## Calculated maximum gap near the Fermi level and substitution energy of strontium-doped crystals

The following table gives 10 strontium-doped crystals together with their maximum gap near the Fermi level and substitution energy, as obtained from r2SCAN calculations run in the unnamed plane-wave code.

| crystal | crystal structure | defect | max. gap near the Fermi level (eV) | substitution energy (eV) |
|---|---|---|---|---|
| K2Na3Br5 | I4/mmm | Sr-doped, cell of 50 atoms | 4.639 | 0.990 |
| YP5 | P2_1/m | Sr-doped, cell of 36 atoms | 0.227 | 1.331 |
| PbTiO3 | P4mm | Sr-doped, cell of 40 atoms | 2.298 | 5.887 |
| BaTiO3 | P4mm | Sr-doped, cell of 40 atoms | 2.237 | -0.158 |
| Y3Sc4N7 | R3m | Sr-doped, cell of 42 atoms | 0.512 | 3.981 |
| BaZnSO | Cmcm | Sr-doped, cell of 32 atoms | 2.729 | 0.168 |
| YTaO4 | P2/c | Sr-doped, cell of 24 atoms | 4.563 | 4.884 |
| BaCaTi2O6 | Amm2 | Sr-doped, cell of 40 atoms | 2.553 | -0.224 |
| Ba2ZrO4 | I4/mmm | Sr-doped, cell of 35 atoms | 3.643 | 0.089 |
| NaHO | P2_1/m | Sr-doped, cell of 48 atoms | 3.127 | -0.736 |

There is no obvious tendency connecting maximum gap near the Fermi level and substitution energy in this table, so one cannot be used to guess the other.

We treat every defect as neutral, and the defect energies assume that atoms are exchanged with the pure elements.